# Calculated Debye temperature and elastic constant C11 of crystals of space group R-3m

This table collects the Debye temperature and elastic constant C11 of 14 crystals of space group R-3m. Each value was calculated in LAMMPS with EAM.

\begin{tabular}{lrr}
\hline
crystal & elastic Debye temperature (K) & C11 (GPa) \\
\hline
Pd5Pt3 & 275.5 & 361.41 \\
Ta2Mo3 & 358.4 & 368.94 \\
FeNi2Pt2 & 274.7 & 257.80 \\
Ti3Mo2 & 414.3 & 257.28 \\
AlNi & 468.6 & 255.75 \\
PdPt3 & 248.3 & 373.82 \\
Zr2FeNi3 & 410.2 & 281.49 \\
TiMo3 & 450.0 & 349.53 \\
CoNi2Cu & 430.1 & 287.29 \\
Al5Ag2 & 310.8 & 126.45 \\
NiCu4 & 366.5 & 239.98 \\
Al2Cu5Pt & 241.3 & 173.88 \\
NiAg & 271.2 & 189.68 \\
AlCoAg2 & 315.3 & 206.24 \\
\hline
\end{tabular}

The highest Debye temperature in the table belongs to AlNi (468.6 K), the lowest to Al2Cu5Pt (241.3 K). Here the elastic constant C11 varies without clear regard to the Debye temperature. The 4 crystals that contain platinum have a mean Debye temperature of 259.9 K, while the others average 379.5 K.